Calculated Debye temperature and elastic constant C33 of crystals that contain niobium

This table holds the Debye temperature and elastic constant C33 for 11 crystals that contain niobium. None of it is measured: the numbers were computed with PET-OMat-S, using UPET.

| crystal | elastic Debye temperature (K) | C33 (GPa) |
|---|---|---|
| HfNbRu4Si4 (P4/mmm) | 359.1 | 296 |
| TiNbCo2 (P4/mmm) | 393.1 | 276 |
| Ti2NbRu3 (P4/mmm) | 427.7 | 329 |
| NbAl2Ru3 (P-3m1) | 471.4 | 350 |
| Ta2NbC3 (P-6) | 475.5 | 585 |
| Hf2NbCN2 (P-3m1) | 528.4 | 406 |
| NbO2 (rutile) | 591.2 | 333 |
| NbSi2 (P6_422) | 629.1 | 388 |
| TiNb3CN3 (P4/mmm) | 634.8 | 562 |
| Ti2NbN3 (P-3m1) | 699.2 | 397 |
| Ti2NbC2N (I4mm) | 795.3 | 519 |

There is a rough trend in the table: a higher elastic constant C33 mostly comes with a higher Debye temperature. For Ta2NbC3 and Ti2NbN3 the rule breaks down. The elastic constant C33 is 585 GPa for Ta2NbC3 and 397 GPa for Ti2NbN3, while the Debye temperature is 475.5 K for Ta2NbC3 and 699.2 K for Ti2NbN3, so the Debye temperature of Ta2NbC3 is lower. The highest Debye temperature belongs to Ti2NbC2N, with 795.3 K, and the lowest Debye temperature to HfNbRu4Si4, with 359.1 K. Averaged over the 4 crystals that contain nitrogen, the Debye temperature is 664.4 K, compared with 478.2 K for the remaining ones.